# Results for point defects in crystals that contain oxygen: change in volume per atom and gap between filled and empty levels

This table holds the change in volume per atom and gap between filled and empty levels of 15 point defects in crystals that contain oxygen. All values were computed in the unnamed plane-wave code at the r2SCAN+D3(BJ) level.

| crystal | crystal structure | defect | change in volume (%) | gap between filled and empty levels (eV) |
|---|---|---|---|---|
| BaTiO3 | Amm2 | Sn-doped, cell of 40 atoms | 1.0 | 2.78 |
| Cd2SnO4 | Pbam | Ag-doped, cell of 28 atoms | 0.1 | 0.53 |
| Ca3SnO | Pm-3m | P-doped, cell of 40 atoms | -1.5 | 0.00 |
| Al2O3 | R-3c | Ru-doped, cell of 70 atoms | 1.1 | 0.92 |
| AgNO2 | Imm2 | Si-doped, cell of 32 atoms | 2.9 | 0.00 |
| NbGaO4 | C2/m | Se-doped, cell of 36 atoms | 3.7 | 2.29 |
| HfTiO4 | I-4m2 | Pd-doped, cell of 30 atoms | 0.5 | 1.74 |
| GaAgO2 | Pna2_1 | S-doped, cell of 32 atoms | 2.7 | 0.38 |
| LuVO4 | I4_1/a | 6.25% Se | 6.5 | 1.32 |
| Te6Br2O11 | Cmcm | Al-doped, cell of 38 atoms | -0.8 | 0.07 |
| In2CdO4 | spinel | Ga-doped, cell of 56 atoms | -1.2 | 1.60 |
| K2TaSbO6 | Fm-3m | Cl-doped, cell of 40 atoms | 5.3 | 0.00 |
| YAlO3 | R32 | Ge-doped, cell of 40 atoms | 1.6 | 0.75 |
| Ta2O5 | Cmmm | C-doped, cell of 28 atoms | 0.0 | 1.22 |
| V2O5 | Pmmn | Ru-doped, cell of 28 atoms | 0.2 | 0.61 |

The change in volume per atom is largest for LuVO4 with 6.25% Se (6.5 %) and smallest for P-doped Ca3SnO (-1.5 %). In this table the gap between filled and empty levels and the change in volume per atom show no clear relation.